## Crystals that contain nitrogen: calculated effective electron mass and mean nearest-neighbour distance

Calculations with r2SCAN in VASP give the effective electron mass and mean nearest-neighbour distance listed below for 9 crystals that contain nitrogen.

\begin{tabular}{lrr}
\hline
crystal & electron mass (mₑ) & mean nearest-neighbour distance (Å) \\
\hline
AlB3N4 (P-4m2) & 0.46 & 1.626 \\
Si2Ge3SnN8 (Pm) & 0.31 & 1.795 \\
Hf3SiGe2N8 (Pm) & 0.42 & 1.870 \\
Ta3VN4O4 (Cm) & 1.17 & 1.893 \\
YScAl4N6 (Pm) & 0.56 & 1.966 \\
ScGaIn4N6 (P3) & 0.17 & 2.062 \\
Y2Sc2GaN5 (C2/m) & 0.34 & 2.189 \\
La2Lu2N3F3 (Pm) & 0.78 & 2.304 \\
Y3Sc2InN6 (P2/m) & 0.31 & 2.329 \\
\hline
\end{tabular}

Among these crystals, the effective electron mass of Ta3VN4O4 is the largest, at 1.17 mₑ. That of ScGaIn4N6 is the smallest, at 0.17 mₑ. No clear connection between the effective electron mass and the mean nearest-neighbour distance can be seen among these crystals. Among the crystals listed, 4 contain scandium. Their mean effective electron mass is 0.35 mₑ, compared with 0.63 mₑ for the rest.

Whether all of these crystals can actually be made is not settled by calculations of this kind, and some exist only on paper.